Listed below are the calculated maximum atomic spin moment and density of states near the Fermi level of 10 nickel vacancies. All values come from PBEsol calculations carried out in Quantum ESPRESSO 7.5.

```
crystal    crystal structure                                                 defect  max. spin moment of an atom (μB)  DOS within 0.4 eV of the Fermi level (states/eV per atom)
NiCuPt          half-Heusler                           Ni vacancy, cell of 23 atoms                              0.82                                                      1.285
AlNi3             Cu3Au type                           Ni vacancy, cell of 31 atoms                              0.28                                                      1.019
FeNiPt2               P4/mmm                           Ni vacancy, cell of 31 atoms                              3.22                                                      0.900
FeNi                    R-3m                           Ni vacancy, cell of 31 atoms                              2.58                                                      1.051
Fe3Co2Ni              P4/mmm                           Ni vacancy, cell of 23 atoms                              2.76                                                      0.873
CoNi3                   Cmmm  Ni vacancy (next to 2 Co and 10 Ni), cell of 31 atoms                              1.82                                                      1.293
Ni2CuO4               spinel                           Ni vacancy, cell of 27 atoms                              0.11                                                      0.634
Li2FeNiO4              I-4m2                           Ni vacancy, cell of 31 atoms                              2.61                                                      0.370
Fe3Ni             Cu3Au type                           Ni vacancy, cell of 31 atoms                              2.29                                                      1.369
NiCu                  P4/nmm                           Ni vacancy, cell of 31 atoms                              0.50                                                      0.943
```

The density of states near the Fermi level ranges from 0.370 states/eV per atom for the Ni vacancy in Li2FeNiO4 to 1.369 states/eV per atom for the Ni vacancy in Fe3Ni. The density of states near the Fermi level and the maximum atomic spin moment show no clear relation in this table.